Below are 11 crystals of space group I4/mmm with their elastic constant C11, Debye temperature and shear modulus. The values come from EAM calculations in LAMMPS 22 Jul 2025.

```
crystal   C11 (GPa)  elastic Debye temperature (K)  shear modulus (GPa)
Cu2Pb        107.66                         189.26                   22
Fe2CoNi      153.58                         346.62                   45
Ti3Co4       154.53                         356.85                   43
Cu4Ag5       178.72                         258.86                   35
Fe2CoPd      182.99                         325.73                   47
Fe2CoPt      192.44                         270.39                   43
AlPd7        205.57                         279.61                   45
MgPd2Pt5     290.38                         246.04                   54
Ta2Mo3       339.16                         352.68                   95
TiW2         361.64                         371.41                  114
TiMo8        392.40                         456.64                  113
```

The elastic constant C11 and the shear modulus tend to rise together. Cu4Ag5 and Fe2CoNi go against this: Cu4Ag5 has the higher elastic constant C11 (178.72 GPa against 153.58 GPa), yet its shear modulus is lower (35 GPa against 45 GPa). At 392.40 GPa, the elastic constant C11 of TiMo8 is the highest in the table. That of Cu2Pb, 107.66 GPa, is the lowest. In the series Fe2CoNi 153.58 GPa, Fe2CoPd 182.99 GPa, Fe2CoPt 192.44 GPa, only one element changes, going down a group, and the elastic constant C11 rises at each step.